**Antimony-doped crystals: substitution energy and distance to the site's neighbours**

This section looks at 18 antimony-doped crystals. For each of them, the substitution energy and distance to the site's neighbours were calculated with PET-MAD-S 1.6, using UPET.

```
crystal	crystal structure	defect	substitution energy (eV)	mean distance to neighbours (Å)
La2BiO2	I4/mmm	Sb-doped, cell of 25 atoms	-0.2	3.956
Hf2SnC	P6_3/mmc	Sb-doped, cell of 32 atoms	-0.2	3.193
Ta5Te2	–	Sb-doped, sheet, cell of 28 atoms	0.4	3.128
In4Te3	R-3m	Sb-doped, cell of 28 atoms	0.7	3.116
Hf5Ge3	P6_3/mcm	Sb-doped, cell of 32 atoms	0.6	2.995
Si3Sn2	R-3m	Sb-doped, cell of 30 atoms	0.1	2.724
Mg2Hg2SeS3	Fmm2	Sb-doped, cell of 32 atoms	2.5	2.707
In8As5N3	I-4m2	Sb-doped, cell of 32 atoms	1.0	2.701
Ga4InAs5	R3m	Sb-doped, cell of 30 atoms	0.8	2.683
SiGe7	Amm2	Sb-doped, cell of 32 atoms	0.7	2.643
SiGe6	R-3m	Sb-doped, cell of 42 atoms	0.8	2.637
Si8Ge3Sn	P3m1	Sb-doped, cell of 36 atoms	0.6	2.622
Si3Ge5	R3m	Sb-doped, cell of 32 atoms	0.8	2.617
SiGe2	P3m1	Sb-doped, cell of 24 atoms	0.8	2.601
AlP	wurtzite	Sb-doped, cell of 36 atoms	1.6	2.563
GaP	zinc blende	Sb-doped, cell of 32 atoms	1.1	2.562
FeSi	CsCl type	Sb-doped, cell of 32 atoms	3.7	2.454
TiTaNb2N4	P3m1	Sb-doped, cell of 32 atoms	6.4	2.331
```

On the whole, the substitution energy tends to be lower where the distance to the site's neighbours is larger. An exception is Sb-doped Mg2Hg2SeS3: its distance to the site's neighbours is larger than that of Sb-doped Si3Ge5 (2.707 Å against 2.617 Å), yet its substitution energy is higher (2.5 eV against 0.8 eV). A further exception is Sb-doped In8As5N3. Its distance to the site's neighbours is larger than that of Sb-doped Si8Ge3Sn (2.701 Å compared with 2.622 Å), yet its substitution energy (1.0 eV) is higher than that of Sb-doped Si8Ge3Sn (0.6 eV). All defects considered here are neutral. Their energies refer to atoms exchanged with the pure elements.